Computed Young's modulus and band gap in crystals that contain nitrogen

This table summarizes calculated values of Young's modulus and band gap for 8 crystals that contain nitrogen. Each value comes from PBE, as implemented in Quantum ESPRESSO 7.5. It is worth recalling that PBE tends to give band gaps smaller than those measured.

\begin{tabular}{lrrr}
\hline
crystal & structure & Young's modulus (GPa) & band gap (eV) \\
\hline
B2PN & P-4m2 & 478 & 0.50 \\
La2PN & P4/mmm & 133 & 0.00 \\
Sc2ZnN2F2 & F-43m & 99 & 0.44 \\
Y3TiN4 & Pm-3m & 319 & 0.00 \\
Li2PbAsN & P4/mmm & 75 & 0.00 \\
Al3InN4 & P-43m & 244 & 2.35 \\
LuY3N4 & Pm-3m & 301 & 0.22 \\
ScAlIn2N4 & P3m1 & 150 & 0.94 \\
\hline
\end{tabular}

The Young's modulus does not follow the band gap in any recognizable way across these crystals. In terms of Young's modulus, the table spans from Li2PbAsN, at 75 GPa, up to B2PN, at 478 GPa.